Table of crystals of space group P3m1 that contain carbon with formation energy, elastic constant C33 and elastic constant C12

For 10 crystals of space group P3m1 that contain carbon I calculated the formation energy, elastic constant C33 and elastic constant C12 with SevenNet-l3i5, using SevenNet, and collected the results in the table below.

| crystal | formation energy (eV/atom) | C33 (GPa) | C12 (GPa) |
|---|---|---|---|
| Zr4TaV3C4N4 | -0.64 | 566 | 163.62 |
| HfVCN | -0.96 | 528 | 214.46 |
| HfTiCN | -1.23 | 498 | 156.22 |
| PtSi5SnC5 | 0.01 | 400 | 128.17 |
| CrMoC | -0.07 | 380 | 212.20 |
| Si7PbC8 | 0.05 | 378 | 140.93 |
| TaNbSi3C5 | -0.08 | 340 | 127.69 |
| Si5GeSnC5 | 0.14 | 312 | 97.84 |
| Ga2CO | -0.49 | 171 | 136.22 |
| Tl2CO | 0.54 | 96 | 58.79 |

As a rough rule, crystals with a higher formation energy here tend to have a lower elastic constant C12, though not in every case. Si7PbC8 and TaNbSi3C5 go against the trend. The formation energy is higher for Si7PbC8 (0.05 eV/atom versus -0.08 eV/atom), but the elastic constant C12 of Si7PbC8 (140.93 GPa) is higher than that of TaNbSi3C5 (127.69 GPa).